## Crystals that contain tin: band gap and effective electron mass

This table contains calculated values of the band gap and effective electron mass for 6 crystals that contain tin. The calculations were made with PBEsol+U in VASP. Structures relaxed beforehand with r2SCAN were used. Mean atomic masses are taken from the chemical formula and are not results of the calculations.

```
crystal,band gap (eV),electron mass (mₑ),mean atomic mass (u)
SnSiO4 (Imm2),2.87,0.72,35.1
Li2ZnSnS4 (Pc),2.30,0.37,40.8
HfSn3O8 (C222),2.47,0.32,55.2
Li2MnSnS4 (Pc),1.90,0.83,39.5
Li2MgSnS4 (Pc),2.52,0.41,35.6
Ti2GeSnO8 (P3),3.66,1.70,34.6
```

The effective electron mass ranges from 0.32 mₑ for HfSn3O8 to 1.70 mₑ for Ti2GeSnO8. The effective electron mass mostly decreases as the mean atomic mass increases. This does not hold for Li2MnSnS4 and SnSiO4. The mean atomic mass of Li2MnSnS4 is higher, 39.5 u against 35.1 u, while its effective electron mass is larger, 0.83 mₑ against 0.72 mₑ. Despite almost equal values of mean atomic mass, 35.1 u for SnSiO4 and 34.6 u for Ti2GeSnO8, the effective electron mass is 0.72 mₑ for the one and 1.70 mₑ for the other.